**A comparison of density, minimum direct gap and lattice parameter a across crystals of space group R3m**

For 6 crystals of space group R3m, we collect here the density, minimum direct gap and lattice parameter a as obtained from PBE0-1/3 calculations carried out in the unnamed code. Note that the mean atomic mass is determined by the composition, not by the calculations.

| crystal | density (g/cm³) | mean atomic mass (u) | minimum direct gap (eV) | a (Å) |
|---|---|---|---|---|
| Al5Sb3P2 | 3.680 | 56.2 | 2.19 | 4.148 |
| MgTe | 3.761 | 76.0 | 4.50 | 4.564 |
| Ga5Sb3P2 | 5.142 | 77.6 | 1.18 | 4.133 |
| ZnTe | 5.567 | 96.5 | 3.44 | 4.326 |
| In5Sb3P2 | 5.419 | 100.1 | 0.90 | 4.421 |
| CdTe | 5.696 | 120.0 | 2.72 | 4.621 |

In terms of density, the table spans from Al5Sb3P2, at 3.680 g/cm³, up to CdTe, at 5.696 g/cm³. In most cases, a crystal with a higher mean atomic mass than another also has a higher density. Not every pair follows this pattern. Although In5Sb3P2 has a higher mean atomic mass than ZnTe, 100.1 u versus 96.5 u, its density of 5.419 g/cm³ is lower than that of ZnTe, which is 5.567 g/cm³. A consistent rise in density appears down the group in the series Al5Sb3P2 3.680 g/cm³, Ga5Sb3P2 5.142 g/cm³, In5Sb3P2 5.419 g/cm³.